### Calculated work function and mean nearest-neighbour distance of films with (010) faces

Below we give the work function and mean nearest-neighbour distance for 14 films with (010) faces, as calculated with PBE in the unnamed plane-wave code.

| crystal | crystal structure | film | work function (eV) | mean nearest-neighbour distance (Å) |
|---|---|---|---|---|
| ZrTi7N4(010) | Amm2 | 10.5 Å | 3.567 | 2.06 |
| AlGa2P2N(010) | – | 12 Å, N at the surface | 4.933 | 2.15 |
| Si2Ge3Sn2C(010) | Cm | 9.7 Å | 4.426 | 2.25 |
| NiGe(010) | Pnma | 7.0 Å | 4.541 | 2.35 |
| PtSi(010) | Pnma | 5.5 Å | 4.803 | 2.40 |
| Fe3Co(010) | Cmmm | 4.0 Å | 4.763 | 2.40 |
| TiPtSi2(010) | – | 9 Å, Si at the surface | 4.756 | 2.42 |
| Fe6CoCu(010) | – | 8 Å, Cu at the surface | 4.727 | 2.43 |
| Al5Cu3Rh2(010) | Cm | 4.1 Å | 4.438 | 2.47 |
| TiNbSiGe(010) | Cm | 5.4 Å | 4.186 | 2.50 |
| Al6CoIr5(010) | Cmmm | 12.7 Å | 4.988 | 2.53 |
| Ni2AgAu(010) | C2/m | 6.9 Å | 4.641 | 2.55 |
| CaZrSi2(010) | – | 8 Å, Ca at the surface | 3.617 | 2.64 |
| Sc2Nb2AgAu(010) | Cm | 7.6 Å | 3.599 | 2.75 |

Al6CoIr5(010) has the largest work function in the table (4.988 eV), and ZrTi7N4(010) has the smallest work function (3.567 eV). We find no clear trend linking the mean nearest-neighbour distance to the work function across these crystals. The 3 crystals that contain cobalt have a mean work function of 4.826 eV, and the remaining ones a mean work function of 4.319 eV.